Notes on films with (101) faces: band gap and mean nearest-neighbour distance

Calculations with PBEsol in CP2K 2026.2 give the band gap and mean nearest-neighbour distance of 7 films with (101) faces. The table collects the results.

```
crystal        crystal structure                    film  band gap (eV)  mean nearest-neighbour distance (Å)
HfO2(101)               P4_2/nmc                  11.7 Å           4.23                               2.0529
BiSbTeO2(101)                  –  8 Å, Sb at the surface           0.80                               2.3501
Bi2TeO2(101)                   –  8 Å, Bi at the surface           0.82                               2.3964
TlCu2S2(101)              I4/mmm                   7.1 Å           0.00                               2.4206
BaFe2As2(101)             I4/mmm                   3.7 Å           0.00                               2.5425
InTlTe2(101)              I4/mcm                  10.9 Å           0.51                               2.9255
In(101)                   I4/mmm                  12.9 Å           0.00                               3.1744
```

The mean nearest-neighbour distance and the band gap tend to move in opposite directions. Where the mean nearest-neighbour distance is larger, the band gap is mostly smaller. InTlTe2(101) is an exception. Its mean nearest-neighbour distance is larger than that of TlCu2S2(101) (2.9255 Å against 2.4206 Å). Yet its band gap, 0.51 eV, is larger than that of TlCu2S2(101), 0.00 eV. Of the crystals listed, 3 contain oxygen. Their mean band gap is 1.95 eV. The mean for the remainder is 0.13 eV.